Calculated values of density, minimum optical phonon frequency and lattice parameter c across crystals of space group Pbcn

This table summarises the density, minimum optical phonon frequency and lattice parameter c of 7 crystals of space group Pbcn. Each value comes from a PBE calculation run in VASP 6.6.1.

```
crystal  density (g/cm³)  min. optical phonon at Γ (cm⁻¹)   c (Å)
Y2O3                5.25                            93.80  5.9027
CdF2                5.29                            65.36  5.7575
In2O3               7.17                            91.35  5.6850
ZnF2                4.75                           110.34  5.2466
Ga2O3               6.32                           127.32  5.1915
TiO2                4.21                           131.58  4.9306
SiO2                4.22                           336.26  4.5278
```

Sorting the table by minimum optical phonon frequency shows the density generally decreasing, with some exceptions. Ga2O3 and Y2O3 go against this tendency. Ga2O3 has the higher minimum optical phonon frequency (127.32 cm⁻¹ against 93.80 cm⁻¹), yet its density is higher (6.32 g/cm³ against 5.25 g/cm³). In2O3 tops the table for density with 7.17 g/cm³, while TiO2 comes last with 4.21 g/cm³.